Below are 10 crystals that contain aluminium. Their band gap, effective electron mass and mean nearest-neighbour distance were calculated with SCAN+rVV10. The program was VASP 6.6.1.

| crystal | band gap (eV) | electron mass (mₑ) | mean nearest-neighbour distance (Å) |
|---|---|---|---|
| Al3CuP2Te2 (P-4m2) | 0.77 | 0.4 | 2.44 |
| AlGaTlP3 (P3m1) | 0.84 | 0.1 | 2.39 |
| AlGeP (P3m1) | 0.91 | 0.3 | 2.37 |
| AlGaBP3 (P3m1) | 1.26 | 0.4 | 2.16 |
| AlGaTe5 (I-4) | 1.39 | 0.4 | 2.70 |
| Al2CO (I-42d) | 2.25 | 0.4 | 1.92 |
| AlGa2InO6 (Cm) | 2.76 | 0.3 | 1.88 |
| Al2InSi3C3N3 (P31m) | 3.35 | 0.4 | 1.86 |
| La2AlInO6 (R-3) | 4.94 | 0.9 | 2.03 |
| AlN (rock salt) | 5.55 | 0.4 | 2.01 |

Compare the mean nearest-neighbour distance with the band gap. Where the mean nearest-neighbour distance is larger, the band gap tends to be smaller. Not every pair follows the trend. For AlGaTe5, the mean nearest-neighbour distance is 2.70 Å and the band gap is 1.39 eV. For AlGaTlP3, they are 2.39 Å and 0.84 eV. So AlGaTe5 has the larger mean nearest-neighbour distance but the larger band gap. The largest mean nearest-neighbour distance in the table belongs to AlGaTe5, at 2.70 Å. The smallest belongs to Al2InSi3C3N3, at 1.86 Å.